Calculated with MACE-MPA-0+D3(BJ) in MACE 0.3.16, the outward shift of the neighbours, maximum shift of a host atom and defect formation energy of 8 point defects in crystals that contain scandium are collected in the table below.

| crystal | crystal structure | defect | mean outward shift of neighbours (Å) | max. shift of a host atom (Å) | defect formation energy (eV) |
|---|---|---|---|---|---|
| LaScNb2O8 | I-4 | Nb vacancy (site 1 of 2), cell of 23 atoms | 0.42 | 0.8 | 12.005 |
| Sc3In2N5 | R-3m | Sc vacancy (site 2 of 2), cell of 29 atoms | 0.14 | 0.2 | 6.996 |
| ScAlO3 | R3c | O vacancy, cell of 39 atoms | 0.13 | 0.2 | 6.590 |
| Sc4SnO8 | C2/m | O vacancy (next to 1 Sc and 2 Sn), cell of 25 atoms | -0.08 | 0.4 | 5.055 |
| ScInN2 | Amm2 | Sc-on-In antisite (site 2 of 3), cell of 24 atoms | -0.04 | 0.1 | -4.650 |
| ScAlGaInO6 | R3 | Al-on-Ga antisite, cell of 40 atoms | -0.06 | 0.1 | -2.768 |
| Sc2Te3 | R-3m | Sc vacancy, cell of 34 atoms | -0.01 | 0.1 | 0.921 |
| Sc3AlN4 | C2/m | Al vacancy, cell of 31 atoms | 0.18 | 0.2 | 6.878 |

As a rule, a larger outward shift of the neighbours goes with a higher defect formation energy in this table, though not in every case. Not every pair follows this. For the Sc-on-In antisite in ScInN2, the outward shift of the neighbours is larger than for the O vacancy in Sc4SnO8 (-0.04 Å against -0.08 Å), but the defect formation energy is lower (-4.650 eV against 5.055 eV). Defect formation energy ranges from -4.650 eV for the Sc-on-In antisite in ScInN2 to 12.005 eV for the Nb vacancy in LaScNb2O8. Of the crystals in the table, 3 contain indium. Their mean defect formation energy is -0.141 eV, while the remaining ones average 6.290 eV. All defects are taken as neutral, with energies referred to atoms exchanged with the pure elements.